### Calculated volume per atom and density of crystals of two elements

Here 16 crystals of two elements are compared by their volume per atom and density, each value calculated with MACE-MPA-0 as implemented in MACE.

\begin{tabular}{lrrr}
\hline
crystal & structure & volume per atom (Å³) & density (g/cm³) \\
\hline
SnS2 & P6\_222 & 37.5 & 2.7 \\
SiC2 & P3m1 & 8.9 & 3.3 \\
SnS2 & rutile & 24.2 & 4.2 \\
SiGe3 & P3m1 & 22.7 & 4.5 \\
VP & NiAs type & 13.2 & 5.2 \\
Zn3O4 & Fd-3m & 11.1 & 5.6 \\
GaSb & Pmmn & 24.1 & 6.6 \\
Mn2B & I4/mcm & 8.9 & 7.5 \\
RuGe & P6\_3/mmc & 18.6 & 7.7 \\
Fe4Co & R-3m & 11.8 & 8.0 \\
NbGe2 & P6\_222 & 16.3 & 8.1 \\
NiSb & rock salt & 18.5 & 8.1 \\
AgRu & Pmma & 15.8 & 11.0 \\
WC & zinc blende & 12.5 & 13.0 \\
Re7Mo3 & P3m1 & 15.5 & 17.1 \\
MnIr3 & P6\_3/mmc & 14.0 & 18.8 \\
\hline
\end{tabular}

Within this table, density and volume per atom show no clear relation. Density is the mean atomic mass divided by the volume per atom. With the mass in u and the volume in Å³, multiplying the quotient by 1.6605 gives g/cm³.